Calculated Poisson's ratio, Young's modulus and formation energy of crystals of space group P-1

Given below: Poisson's ratio, Young's modulus and formation energy of 11 crystals of space group P-1. All values were calculated with PET-MAD-S 1.6+D3(BJ), using UPET 0.3.1.

```
crystal           Poisson's ratio  Young's modulus (GPa)  formation energy (eV/atom)
H6Se4C13                   0.3297                  10.29                        0.21
Hg4Se3S                    0.3001                  26.56                       −0.25
Re3S4Cl                    0.2379                  51.29                       −0.77
HgH4C3Br2N                 0.3060                  14.00                       −0.27
ZrHf3Se8                   0.2220                  54.77                       −1.56
HgH4C3I2N                  0.3086                  11.13                       −0.22
SnAs2H22C16Br6F2           0.3057                  11.04                       −0.28
HgH4C3NF2                  0.3455                  23.94                       −0.50
HgH4C3NCl2                 0.3367                  12.56                       −0.30
Cd3Br2Cl4                  0.2850                  27.96                       −1.36
Bi6Te3Se4S2                0.2754                  45.71                       −0.37
```

Formation energy: maximum 0.21 eV/atom (H6Se4C13), minimum −1.56 eV/atom (ZrHf3Se8). The formation energy tends to be lower where the Young's modulus is higher. Counterexample: Hg4Se3S and HgH4C3NCl2. Young's modulus: 26.56 GPa and 12.56 GPa. Formation energy: −0.25 eV/atom and −0.30 eV/atom. So Hg4Se3S has the higher Young's modulus and yet the higher formation energy. Mean formation energy: −0.23 eV/atom for the 6 crystals that contain carbon, −0.86 eV/atom for the rest.